The table below lists the elastic constant C44 and shear modulus of 20 crystals of space group P-6m2, calculated with MACE-MPA-0 in MACE. The mean atomic mass is derived from the formula alone and does not come from the calculations.

```json
[
  {"crystal": "Hf4ZnPbC2", "mean atomic mass (u)": 126.32, "C44 (GPa)": 74.5, "shear modulus (GPa)": 76},
  {"crystal": "La2InBiO6", "mean atomic mass (u)": 69.76, "C44 (GPa)": 46.7, "shear modulus (GPa)": 40},
  {"crystal": "WMo2N3", "mean atomic mass (u)": 69.63, "C44 (GPa)": 205.0, "shear modulus (GPa)": 216},
  {"crystal": "NbCrC2", "mean atomic mass (u)": 42.23, "C44 (GPa)": 113.1, "shear modulus (GPa)": 112},
  {"crystal": "Cs3ICl2", "mean atomic mass (u)": 99.42, "C44 (GPa)": 4.4, "shear modulus (GPa)": 5},
  {"crystal": "Co6WMo", "mean atomic mass (u)": 79.17, "C44 (GPa)": 109.0, "shear modulus (GPa)": 135},
  {"crystal": "Fe2SnPb", "mean atomic mass (u)": 109.40, "C44 (GPa)": 44.0, "shear modulus (GPa)": 46},
  {"crystal": "TiNb4C2N3", "mean atomic mass (u)": 48.55, "C44 (GPa)": 65.9, "shear modulus (GPa)": 113},
  {"crystal": "ScHf4AlN2", "mean atomic mass (u)": 101.74, "C44 (GPa)": 67.1, "shear modulus (GPa)": 79},
  {"crystal": "AlGaW4C2", "mean atomic mass (u)": 107.01, "C44 (GPa)": 119.3, "shear modulus (GPa)": 93},
  {"crystal": "VCo2MoP4", "mean atomic mass (u)": 48.58, "C44 (GPa)": 145.3, "shear modulus (GPa)": 104},
  {"crystal": "Ca4As2Se", "mean atomic mass (u)": 55.59, "C44 (GPa)": 11.4, "shear modulus (GPa)": 12},
  {"crystal": "Al2Ga2Fe7", "mean atomic mass (u)": 53.12, "C44 (GPa)": 32.3, "shear modulus (GPa)": 50},
  {"crystal": "Cd4As2Se", "mean atomic mass (u)": 96.92, "C44 (GPa)": 7.6, "shear modulus (GPa)": 11},
  {"crystal": "ZnCdO2", "mean atomic mass (u)": 52.45, "C44 (GPa)": 43.2, "shear modulus (GPa)": 22},
  {"crystal": "CoRe6Mo", "mean atomic mass (u)": 159.02, "C44 (GPa)": 68.4, "shear modulus (GPa)": 96},
  {"crystal": "Fe2CoPt", "mean atomic mass (u)": 91.43, "C44 (GPa)": 30.5, "shear modulus (GPa)": 47},
  {"crystal": "Cr3Co3Ge2", "mean atomic mass (u)": 59.76, "C44 (GPa)": 46.3, "shear modulus (GPa)": 60},
  {"crystal": "Ni2GeP", "mean atomic mass (u)": 55.25, "C44 (GPa)": 74.4, "shear modulus (GPa)": 43},
  {"crystal": "ScAl2Sb3", "mean atomic mass (u)": 77.37, "C44 (GPa)": 29.0, "shear modulus (GPa)": 21}
]
```

A higher elastic constant C44 generally goes together with a higher shear modulus in this table. Hf4ZnPbC2 and TiNb4C2N3 run against this tendency. Hf4ZnPbC2 has the higher elastic constant C44 of the two (74.5 GPa against 65.9 GPa), yet its shear modulus is lower (76 GPa against 113 GPa). WMo2N3 shows the highest shear modulus, 216 GPa, whereas Cs3ICl2 shows the lowest, 5 GPa. Of the crystals in the table, 3 contain tungsten. Their mean shear modulus is 148 GPa, while that of the other crystals is 55 GPa.